Each of the 11 sheets that contain bismuth in the table has its mean nearest-neighbour distance, layer spacing and energy above the bulk from a calculation with PET-OMat-S+D3(BJ), run in UPET.

| crystal | form | mean nearest-neighbour distance (Å) | layer spacing (Å) | energy above the bulk (J/m²) |
|---|---|---|---|---|
| MnBiSbTe4 | 2 layers | 2.952 | 13.3852 | 0.41 |
| Bi2Te3 | 2 layers | 3.095 | 10.1971 | 0.42 |
| BiSb5Te9 | 2 layers | 3.024 | 10.1199 | 0.39 |
| Bi3SbTe5Se | 2 layers | 3.008 | 10.0872 | 0.40 |
| BiSb3Te5Se | 2 layers | 2.971 | 9.9326 | 0.41 |
| Bi2Sb2Te2Se3S | 2 layers | 2.853 | 9.6369 | 0.37 |
| Bi2Se3 | 2 layers | 2.902 | 9.5418 | 0.36 |
| BiSbSe3 | 3 layers | 2.861 | 9.4709 | 0.38 |
| YBiSe2S | 3 layers | 2.785 | 9.4157 | 0.39 |
| Bi2S3 | 2 layers | 2.778 | 9.1924 | 0.32 |
| NbBiC2 | 2 layers | 2.131 | 6.8698 | 0.61 |

The layer spacing ranges from 6.8698 Å for NbBiC2 to 13.3852 Å for MnBiSbTe4. The layer spacing and the mean nearest-neighbour distance tend to rise together: a larger layer spacing usually comes with a larger mean nearest-neighbour distance.

MnBiSbTe4 and BiSb5Te9 go against the tendency. With 13.3852 Å against 10.1199 Å, the layer spacing of MnBiSbTe4 is larger, while its mean nearest-neighbour distance, 2.952 Å, is smaller than that of BiSb5Te9, 3.024 Å. For the layer spacing, the mean is 10.5598 Å over the 6 crystals that contain tellurium and 8.8981 Å over all others.